# Distance to the site's neighbours and change in volume per atom of vanadium-doped crystals that contain oxygen

For 8 vanadium-doped crystals that contain oxygen, I computed the distance to the site's neighbours and change in volume per atom with VASP 6.6.1 at the PBE level, and the results are collected in the following table.

```
crystal	crystal structure	defect	mean distance to neighbours (Å)	change in volume (%)
GaPO4	I-4	V-doped, cell of 30 atoms	1.718	4.74
WMoO6	P4cc	V-doped, cell of 32 atoms	1.847	1.76
WO3	Cmcm	V-doped, cell of 32 atoms	1.926	-0.94
SnSe2O6	Pa-3	V-doped, cell of 36 atoms	1.940	-2.53
TiSiO4	Pnc2	V-doped, cell of 24 atoms	1.943	-0.59
HfTiO4	P2_12_12	V-doped, cell of 24 atoms	1.978	-0.04
Li6Hf2O7	C2/c	V-doped, cell of 30 atoms	1.992	-3.69
Zr2SeO3	Pmm2	V-doped, cell of 24 atoms	2.048	-1.53
```

Among these crystals, the change in volume per atom reaches its maximum of 4.74 % for V-doped GaPO4 and its minimum of -3.69 % for V-doped Li6Hf2O7. The table shows a general trend of smaller changes in volume per atom in crystals with larger distances to the site's neighbours. Compared with V-doped WO3, V-doped HfTiO4 has a larger distance to the site's neighbours, 1.978 Å against 1.926 Å. Its change in volume per atom, however, is larger: -0.04 % for V-doped HfTiO4 and -0.94 % for V-doped WO3.